**Films that contain tellurium: surface energy and mean nearest-neighbour distance**

For 12 films that contain tellurium I ran PET-OMAD-S calculations in UPET 0.3.1. The table gives the resulting surface energy and mean nearest-neighbour distance.

\begin{tabular}{lrrrr}
\hline
crystal & crystal structure & film & surface energy (J/m²) & mean nearest-neighbour distance (Å) \\
\hline
Al2TeC(11-20) & R3m & 3.6 Å & 0.54 & 2.0662 \\
BeTe(110) & zinc blende & 9.9 Å & 0.51 & 2.3906 \\
Zn2TeSe(11-20) & P3m1 & 8.4 Å & 0.26 & 2.4449 \\
Zn4HgTe5(11-20) & R3m & 8.7 Å & 0.25 & 2.6101 \\
Sc2GeTe2Se2(100) & Imm2 & 8.4 Å & 0.29 & 2.6579 \\
PdPtTe2(11-20) & P-3m1 & 6.3 Å & 0.57 & 2.6646 \\
NbBiTe4(100) & Pmn2\_1 & 3.8 Å & 0.26 & 2.6648 \\
Cd5Te3Se2(100) & I-4m2 & 6.7 Å & 0.30 & 2.6715 \\
AuSbTe2(11-20) & R3m & 6.2 Å & 0.43 & 2.7733 \\
CdTe(110) & zinc blende & 11.5 Å & 0.26 & 2.7752 \\
Pb5Te2Se3(100) & C2/m & 6.4 Å & 0.49 & 2.8383 \\
AgSbTe2(11-20) & R-3m & 6.5 Å & 0.50 & 2.8695 \\
\hline
\end{tabular}

Sorting by mean nearest-neighbour distance gives no clear order in the surface energy. Sc2GeTe2Se2(100) and PdPtTe2(11-20) have nearly the same mean nearest-neighbour distance, 2.6579 Å and 2.6646 Å, but clearly different surface energies: 0.29 J/m² and 0.57 J/m². Of all entries, PdPtTe2(11-20) has the highest surface energy (0.57 J/m²) and Zn4HgTe5(11-20) the lowest (0.25 J/m²).